This table collects our PBEsol results for the lattice parameter a and density of 12 crystals of space group Fm-3m that contain chlorine. We run all calculations in GPAW 26.7.0.

| crystal | a (Å) | density (g/cm³) |
|---|---|---|
| Na6S2ClO8F | 10.076 | 2.5 |
| Cs2WCl6 | 10.103 | 4.3 |
| Cs2IrCl6 | 10.111 | 4.3 |
| Cs3BiCl6 | 11.742 | 3.4 |
| Cs2HfCl6 | 10.303 | 4.0 |
| CaLi6Cl8 | 10.363 | 2.2 |
| Cs3TlCl6 | 11.476 | 3.6 |
| K2NaGaCl6 | 10.057 | 2.5 |
| HfTiCl6 | 9.742 | 3.2 |
| K3MoCl6 | 10.581 | 2.4 |
| Li8ICl7 | 10.412 | 2.5 |
| K2AgSbCl6 | 10.465 | 3.0 |

The lattice parameter a is largest for Cs3BiCl6, at 11.742 Å, and smallest for HfTiCl6, at 9.742 Å. The lattice parameter a does not follow the density in any clear way in this set.